## Calculated work function and density of states near the Fermi level of films with (001) faces

The table below lists the work function and density of states near the Fermi level of 9 films with (001) faces, as calculated with PBE in VASP. Before the present calculations, LDA had been used to relax the crystal structures.

| crystal | crystal structure | film | work function (eV) | DOS within 0.2 eV of the Fermi level (states/eV per atom) |
|---|---|---|---|---|
| ZrHf2C3(001) | Immm | 19.5 Å | 3.528 | 0.3 |
| TiB(001) | Pnma | 6.7 Å | 3.632 | 0.8 |
| Ta3Nb2(001) | C2/m | 15.4 Å | 3.724 | 1.1 |
| TiNi(001) | Cmcm | 9.2 Å | 3.900 | 0.8 |
| TiSi(001) | Pnma | 7.4 Å | 4.070 | 1.0 |
| Ni3Sn2Sb2(001) | C2/m | 15.1 Å | 4.134 | 0.4 |
| TiSi2(001) | Cmcm | 7.1 Å | 4.443 | 0.4 |
| Al2CoRu(001) | P2_1 | 9.3 Å | 4.508 | 1.1 |
| Ti3Se2O4(001) | – | 9 Å, Se at the surface | 5.252 | 0.5 |

The data do not show any evident connection between the density of states near the Fermi level and the work function. The largest work function in the table belongs to Ti3Se2O4(001) (5.252 eV), the smallest to ZrHf2C3(001) (3.528 eV).